Computed band gap and maximum zone-centre phonon frequency without LO shift for a set of crystals of four elements

In this example, 8 crystals of four elements are compared. Their band gap and maximum zone-centre phonon frequency without LO shift were calculated with PBE, using the unnamed code.

```
crystal    structure  band gap (eV)  max. phonon at Γ, no LO shift (cm⁻¹)
In6As3P2N       P31m            0.0                                452.41
Ca2YInTe5       P2_1            0.8                                203.57
Sr2TiRuO6       I4/m            0.0                                762.99
CaZr2PbO6     P4/mmm            2.8                                757.59
SrZr2PbO6       Pmm2            3.4                                709.93
BaSrZr2O6       Amm2            3.3                                723.76
HfTi2VSi4       Pmmm            0.0                                378.75
ZrHfCd2O6     P4/mmm            0.0                                775.75
```

For the 4 crystals that contain zirconium, the band gap averages 2.4 eV. The remaining crystals average 0.2 eV. From these values, no clear connection between band gap and maximum zone-centre phonon frequency without LO shift can be drawn.